## Screening of gold-doped crystals by change in volume per atom and distance to the site's neighbours

For this screening we calculated the change in volume per atom and distance to the site's neighbours of 12 gold-doped crystals using EAM as implemented in LAMMPS 22 Jul 2025, and the results are collected in the table.

| crystal | crystal structure | defect | change in volume (%) | mean distance to neighbours (Å) |
|---|---|---|---|---|
| MgAl7 | R-3m | Au-doped, cell of 32 atoms | −1.365 | 2.939 |
| AlPt | P2_13 | Au-doped, cell of 64 atoms | 0.386 | 2.687 |
| NiCu | P4/mmm | Au-doped, cell of 32 atoms | 1.236 | 2.562 |
| Ni | fcc | Au-doped, cell of 27 atoms | 1.890 | 2.537 |
| Zr2Ni | I4/mcm | Au-doped, cell of 24 atoms | 3.933 | 2.827 |
| Pd | fcc | Au-doped, cell of 27 atoms | 0.555 | 2.762 |
| Mg | fcc | Au-doped, cell of 27 atoms | −1.781 | 3.130 |
| Al6Ag | R-3 | Au-doped, cell of 28 atoms | 0.166 | 2.860 |
| PtMo3 | Pm-3n | Au-doped, cell of 32 atoms | 0.400 | 2.833 |
| Al3Ag | C2/m | Au-doped, cell of 36 atoms | 0.098 | 2.861 |
| NiPd | WC type | Au-doped, cell of 36 atoms | 1.115 | 2.708 |
| Ta | bcc | Au-doped, cell of 32 atoms | 0.347 | 2.891 |

There is a general tendency for a larger change in volume per atom to come with a smaller distance to the site's neighbours, with some exceptions. An exception to this trend shows up with Au-doped Zr2Ni and Au-doped AlPt. Although Au-doped Zr2Ni has the larger change in volume per atom of the two (3.933 % against 0.386 %), its distance to the site's neighbours is larger, at 2.827 Å against 2.687 Å.